Calculations with PET-OMat-S in UPET 0.3.1 give the Debye temperature, longitudinal speed of sound and shear modulus of the 18 crystals that contain niobium shown in the table. Unlike the other quantities, the mean atomic mass is taken from the formula rather than calculated.

```
crystal       structure  elastic Debye temperature (K)  longitudinal speed of sound (km/s)  shear modulus (GPa)  mean atomic mass (u)
Nb3W4Mo            Cmm2                            324                               5.024                84.41                138.75
Hf2Nb4C3           C2/m                            357                               5.257                65.39                 84.96
NaLiNbO2             Cm                            418                               5.470                34.67                 30.97
NbWAs2P2             Cm                            428                               5.684                88.47                 81.42
HfNb2WN4           P2/m                            406                               5.917                82.67                 75.52
NbRu3        Cu3Au type                            436                               6.026               114.76                 99.03
NbCo2Ru          P4/mmm                            479                               6.161               114.40                 77.96
Ta3NbB4           Pm-3m                            514                               6.165               148.10                 84.87
Hf3NbO8            P2/m                            470                               6.271                89.40                 63.03
TaNb3As2N2         Pmm2                            486                               6.392               117.14                 79.69
Ta3NbN4O4            Cm                            418                               6.407                67.70                 62.98
Ta6NbC7            Immm                            538                               6.423               176.29                 90.19
TaNb3P2N2            Pm                            482                               6.433               100.03                 68.70
Ta2NbC3            Immm                            561                               6.692               173.82                 81.81
Zr2TaNbC2N2          Pm                            591                               7.124               147.77                 63.54
TaNb3C4            R-3m                            613                               7.394               160.38                 63.46
Nb2N3             P-3m1                            729                               8.556               166.79                 45.57
ZrTi2NbB8          Cmmm                           1002                               9.984               227.15                 30.53
```

A higher longitudinal speed of sound tends to go with a higher Debye temperature. Ta3NbN4O4 departs from this: its longitudinal speed of sound is higher than that of NbCo2Ru (6.407 km/s against 6.161 km/s), yet its Debye temperature is lower (418 K against 479 K). The comparison of TaNb3P2N2 with Ta3NbB4 also runs counter to the tendency. The longitudinal speed of sound of TaNb3P2N2 is higher (6.433 km/s against 6.165 km/s), while its Debye temperature (482 K) is lower than that of Ta3NbB4 (514 K). Averaged over the 3 crystals that contain tungsten, the longitudinal speed of sound is 5.542 km/s, compared with 6.717 km/s for the rest. Of the crystals listed, ZrTi2NbB8 has the highest longitudinal speed of sound (9.984 km/s) and Nb3W4Mo the lowest longitudinal speed of sound (5.024 km/s).